**Point defects in crystals that contain tellurium: calculated change in volume per atom, maximum gap near the Fermi level and distance to the site's neighbours**

Using VASP, we computed the change in volume per atom, maximum gap near the Fermi level and distance to the site's neighbours of 10 point defects in crystals that contain tellurium at the PBE+D3(BJ) level. The results are listed in the table.

| crystal | crystal structure | defect | change in volume (%) | max. gap near the Fermi level (eV) | mean distance to neighbours (Å) |
|---|---|---|---|---|---|
| BiSbTe2Se | Pm | 25% I | 3.68 | 0.25 | 3.445 |
| Bi2TeSe2 | R-3m | I-doped, cell of 35 atoms | 1.08 | 0.53 | 3.362 |
| Sb4Te3Se3 | P-1 | Cl-doped, cell of 30 atoms | 1.12 | 0.20 | 3.132 |
| Bi3Te2Se | P3m1 | Br-doped, cell of 36 atoms | 1.55 | 0.25 | 3.098 |
| BiSbTeSe2 | R3m | Cd-doped, cell of 35 atoms | -1.16 | 0.59 | 2.987 |
| WMoTe2Se2 | P3m1 | Bi-doped, cell of 24 atoms | -0.01 | 0.35 | 2.870 |
| W2TeSe3 | P3m1 | Sb-doped, cell of 36 atoms | -0.43 | 0.56 | 2.795 |
| GaInTeSe | R3m | Bi-doped, cell of 28 atoms | -0.20 | 0.26 | 2.712 |
| WMoTe2S2 | P3m1 | Cl-doped, cell of 24 atoms | 0.44 | 0.28 | 2.499 |
| ScAsTeSe2 | R3m | P-doped, cell of 35 atoms | -2.00 | 0.41 | 2.423 |

With a distance to the site's neighbours of 3.445 Å, BiSbTe2Se with 25% I stands at the upper end of the range, while P-doped ScAsTeSe2, at 2.423 Å, marks the lower end. The distance to the site's neighbours and the change in volume per atom are positively correlated: where the distance to the site's neighbours is larger, the change in volume per atom is usually larger too.

For Cd-doped BiSbTeSe2 and Cl-doped WMoTe2S2 the trend is reversed: Cd-doped BiSbTeSe2 has the larger distance to the site's neighbours of the two (2.987 Å against 2.499 Å), while its change in volume per atom is smaller (-1.16 % against 0.44 %). I-doped Bi2TeSe2 and Br-doped Bi3Te2Se provide another counterexample, since I-doped Bi2TeSe2 combines the larger distance to the site's neighbours of the two (3.362 Å vs. 3.098 Å) with a change in volume per atom that is smaller than that of Br-doped Bi3Te2Se (1.08 % vs. 1.55 %).